The following table holds the change in volume per atom and distance to the site's neighbours of 12 point defects in crystals that contain zinc. The values come from calculations in UPET with PET-OMat-S.

| crystal | crystal structure | defect | change in volume (%) | mean distance to neighbours (Å) |
|---|---|---|---|---|
| InGaZnO4 | R3m | Fe-doped, cell of 49 atoms | 0.178 | 1.982 |
| MgZnO2 | R-3m | N-doped, cell of 28 atoms | 0.330 | 2.114 |
| Zn2BeS3 | P3m1 | 12.5% In | 2.438 | 2.480 |
| ZnIn4CdS8 | I-4m2 | Hf-doped, cell of 28 atoms | -0.223 | 2.570 |
| ZnS | P6_3mc | Ca-doped, cell of 32 atoms | 2.935 | 2.617 |
| Zn6Te3SeS2 | P31m | Li-doped, cell of 36 atoms | 0.217 | 2.621 |
| ZnTe | wurtzite | 5.56% Fe | -0.149 | 2.651 |
| ZnFe2Ni3 | P4/mmm | 16.7% Pt | 4.599 | 2.675 |
| LiZn | Fd-3m | Cd-doped, cell of 32 atoms | 1.995 | 2.772 |
| Zn4Te3Se | R3m | I-doped, cell of 32 atoms | 1.351 | 2.902 |
| CeZnCuP2 | P3m1 | 25% Hf | -3.399 | 3.053 |
| Rb2ZnNiCl6 | P-3m1 | Ba-doped, cell of 30 atoms | -1.997 | 3.549 |

The distance to the site's neighbours and the change in volume per atom appear unrelated in these data. The change in volume per atom is largest for ZnFe2Ni3 with 16.7% Pt, at 4.599 %, and smallest for CeZnCuP2 with 25% Hf, at -3.399 %.